Computed volume per atom and density of crystals of three elements

Using GPAW 26.7.0 at the PBE level, we obtain the volume per atom and density of 9 crystals of three elements, listed in the table. The column for the mean atomic mass follows from each formula and needs no calculation.

| crystal | structure | mean atomic mass (u) | volume per atom (Å³) | density (g/cm³) |
|---|---|---|---|---|
| CsKAu2 | P4/mmm | 141 | 36.621 | 6.42 |
| In2Ag3Bi2 | C2/m | 139 | 24.576 | 9.37 |
| Sn3Te2S | I4/mmm | 107 | 30.196 | 5.90 |
| Mg2AgAu | Heusler | 88 | 18.161 | 8.08 |
| TiTaSi | P3_212 | 86 | 16.055 | 8.86 |
| Li2SiPb | P6_3/mmc | 62 | 22.505 | 4.60 |
| NbGe2B | R3m | 62 | 15.569 | 6.64 |
| ScGaN2 | P-4m2 | 36 | 13.393 | 4.42 |
| LiNbO3 | P4mm | 30 | 12.874 | 3.81 |

CsKAu2 has the largest volume per atom in the table (36.621 Å³), and LiNbO3 has the smallest volume per atom (12.874 Å³). In most cases a larger volume per atom comes with a higher mean atomic mass. A comparison of Li2SiPb and TiTaSi runs against this tendency. Li2SiPb has the larger volume per atom of the two (22.505 Å³ against 16.055 Å³), while its mean atomic mass (62 u) is lower than that of TiTaSi (86 u).